The table lists the distance to the site's neighbours and change in volume per atom of 14 point defects in crystals that contain phosphorus, which I calculated with PBEsol in VASP 6.6.1.

| crystal | crystal structure | defect | mean distance to neighbours (Å) | change in volume (%) |
|---|---|---|---|---|
| TaVP2 | C2 | 11.1% Fe | 2.4085 | -0.3 |
| In3SbAsP | P3m1 | Pb-doped, cell of 24 atoms | 2.8362 | 1.6 |
| TaNbAsP | Pc | 25% O | 2.4183 | -4.4 |
| AlIn3SbAsP2 | Pm | 16.7% Zn | 2.4968 | -3.9 |
| Ga3AsP2 | P3m1 | S-doped, cell of 24 atoms | 2.4616 | 1.3 |
| Al2GaIn3P6 | P3m1 | 4.17% Sn | 2.6967 | 1.2 |
| Au2P3 | C2/m | 5.56% As | 2.3673 | 1.0 |
| Fe3PO7 | R3m | F-doped, cell of 33 atoms | 1.6340 | 1.2 |
| AlGa3P4 | R3m | Si-doped, cell of 32 atoms | 2.2956 | -0.9 |
| In3SbP2 | P3m1 | Ge-doped, +2% biaxial strain in the (0001) plane, cell of 24 atoms | 2.6249 | -0.3 |
| AlGa5P6 | P3m1 | Zn-doped, cell of 36 atoms | 2.3433 | -0.2 |
| PdP2 | C2/c | 12.5% Si | 2.3014 | 0.2 |
| TaNbP2 | C2 | Zr-doped, cell of 36 atoms | 2.5675 | 0.9 |
| Al3Ga3Sb2P4 | Pmm2 | Te-doped, cell of 24 atoms | 2.7112 | 0.1 |

In this table I see no clear relation between the change in volume per atom and the distance to the site's neighbours. At the top of the range in change in volume per atom is Pb-doped In3SbAsP with 1.6 %, at the bottom TaNbAsP with 25% O with -4.4 %. Split by whether they contain arsenic, the crystals give mean changes in volume per atom of -1.4 % (the 4 that do) and 0.3 % (the rest).